Table of shear modulus, volume per atom, bulk modulus and Poisson's ratio for crystals of the Cu3Au type

The table below lists 12 crystals of the Cu3Au type with their shear modulus, volume per atom, bulk modulus and Poisson's ratio, all calculated with PBEsol in Quantum ESPRESSO.

\begin{tabular}{lrrrr}
\hline
crystal & shear modulus (GPa) & volume per atom (Å³) & bulk modulus (GPa) & Poisson's ratio \\
\hline
RhRu3 & 220 & 13.4 & 333 & 0.229 \\
VRh3 & 179 & 13.3 & 289 & 0.243 \\
Rh3Ir & 192 & 13.6 & 321 & 0.250 \\
Ru3Mo & 180 & 13.8 & 328 & 0.268 \\
Ni3Pb & 73 & 13.1 & 172 & 0.313 \\
Cd3Mo & 53 & 18.1 & 125 & 0.314 \\
Ti3Hg & 54 & 17.0 & 128 & 0.315 \\
YPd3 & 62 & 16.7 & 147 & 0.316 \\
CuIr3 & 132 & 13.6 & 321 & 0.320 \\
Fe3Pt & 55 & 12.4 & 196 & 0.372 \\
Li3Sc & 6 & 20.9 & 23 & 0.376 \\
InCd3 & 6 & 21.8 & 57 & 0.447 \\
\hline
\end{tabular}

There is a general tendency for the bulk modulus to be lower in crystals whose volume per atom is larger. An exception appears with Ru3Mo and Ni3Pb. The bulk modulus of Ru3Mo is higher (328 GPa, against 172 GPa for Ni3Pb), even though Ru3Mo has the larger volume per atom (13.8 Å³, against 13.1 Å³).

The largest volume per atom in the table belongs to InCd3 (21.8 Å³). The smallest volume per atom belongs to Fe3Pt (12.4 Å³). The mean volume per atom is 13.4 Å³ among the 3 crystals that contain rhodium and 16.4 Å³ among the rest.